**Worked example: defect formation energy and maximum shift of a host atom of lanthanum interstitials**

Using VASP 6.6.1 with PBEsol, defect formation energy and maximum shift of a host atom were computed for 6 lanthanum interstitials, and these values make up the table below.

| crystal | crystal structure | defect | defect formation energy (eV) | max. shift of a host atom (Å) |
|---|---|---|---|---|
| La3AgSiS7 | P6_3 | La interstitial, cell of 25 atoms | 1.101 | 1.11 |
| BaLaMg4 | F-43m | La interstitial, cell of 25 atoms | 1.600 | 1.34 |
| LaYNb2O8 | C2 | La interstitial, cell of 25 atoms | 3.352 | 0.40 |
| LaBi | rock salt | La interstitial, cell of 33 atoms | 4.669 | 0.22 |
| La2O3 | P-3m1 | La interstitial, cell of 31 atoms | 4.779 | 0.29 |
| LaIrSi3 | I4mm | La interstitial, cell of 26 atoms | 5.983 | 2.27 |

For this set, knowing defect formation energy tells us little about maximum shift of a host atom. Reading down the column, the La interstitial in LaIrSi3 has the largest maximum shift of a host atom, 2.27 Å, and the La interstitial in LaBi the smallest, 0.22 Å. Defect energies are given for neutral defects, with atoms exchanged with the pure elements.